Computed minimum optical phonon frequency, Young's modulus and Poisson's ratio of crystals that contain nitrogen

Below are minimum optical phonon frequency, Young's modulus and Poisson's ratio for 13 crystals that contain nitrogen. Every value comes from PBEsol calculations done in VASP 6.6.1.

```
crystal    structure  min. optical phonon at Γ (cm⁻¹)  Young's modulus (GPa)  Poisson's ratio
HfTaCN        P4/mmm                            147.0                 498.40           0.2363
YSc2InN4        Cmmm                            119.6                 295.68           0.2420
Y2ScAlN4        P2/m                             49.1                 292.16           0.2421
Al5B3N8           Pm                            151.4                 340.94           0.2648
Lu2ScInN4      I-4m2                            126.4                 315.93           0.2193
Nb6CN2         P-31m                            158.3                 332.33           0.2956
TaNb2N3          R32                            247.0                 579.83           0.2212
Zr2SiN3        P-3m1                            146.9                 327.08           0.2776
AlGa2BN4       P-42m                            199.8                 349.70           0.2425
TaWMoN3           R3                            165.8                 514.92           0.2748
YSc2InN4          Cm                            122.2                 290.49           0.2412
Cr3InN         Pm-3m                            104.6                 320.69           0.2804
GaAlN2        Pmn2_1                            156.5                 285.43           0.2574
```

Crystals with a higher minimum optical phonon frequency tend to have a higher Young's modulus as well, though not in every case. An exception is GaAlN2 against Cr3InN. Its minimum optical phonon frequency is higher (156.5 cm⁻¹ against 104.6 cm⁻¹), yet its Young's modulus is lower (285.43 GPa against 320.69 GPa). Also off the trend are Nb6CN2 and HfTaCN. The minimum optical phonon frequency of Nb6CN2 is higher (158.3 cm⁻¹ against 147.0 cm⁻¹), while its Young's modulus is lower than that of HfTaCN (332.33 GPa against 498.40 GPa). Mean minimum optical phonon frequency: 97.0 cm⁻¹ for the 3 crystals that contain yttrium, 160.4 cm⁻¹ for all others. Range of minimum optical phonon frequency: from 49.1 cm⁻¹ for Y2ScAlN4 up to 247.0 cm⁻¹ for TaNb2N3.